Point defects in crystals that contain tungsten: change in volume per atom and distance to the site's neighbours

In the table, 12 point defects in crystals that contain tungsten are given with their change in volume per atom and distance to the site's neighbours, which were obtained from EAM calculations in LAMMPS.

| crystal | crystal structure | defect | change in volume (%) | mean distance to neighbours (Å) |
|---|---|---|---|---|
| W7Mo | P-4m2 | 14.3% Zr | 2.95 | 3.007 |
| WMo2 | CdI2 type | 16.7% Zr | 1.30 | 2.779 |
| W2Mo | I4/mmm | Ti-doped, cell of 27 atoms | 0.33 | 2.750 |
| TiW7 | Cmmm | 3.57% Ta | 0.36 | 2.745 |
| W5Mo | Cmmm | 5% Ta | 0.45 | 2.745 |
| W | bcc | 6.25% Mo | 0.06 | 2.742 |
| WMo3 | Immm | 3.7% Ta | 0.32 | 2.740 |
| WMo7 | Im-3m | Au-doped, cell of 32 atoms | 0.41 | 2.737 |
| WMo4 | C2/m | 3.57% Ta | 0.32 | 2.737 |
| WMo5 | P2/m | 25% Ta | 0.35 | 2.736 |
| TaW | Cmmm | 12.5% Fe | -1.67 | 2.731 |
| FeW3 | Fm-3m | Cu-doped, cell of 32 atoms | -0.71 | 2.638 |

- In general, the change in volume per atom is larger where the distance to the site's neighbours is larger.
- An exception is found for W with 6.25% Mo and WMo5 with 25% Ta: the distance to the site's neighbours of W with 6.25% Mo is larger (2.742 Å against 2.736 Å), yet its change in volume per atom is smaller (0.06 % against 0.35 %).
- Of all crystals in the table, TaW with 12.5% Fe has the smallest change in volume per atom (-1.67 %) and W7Mo with 14.3% Zr the largest (2.95 %).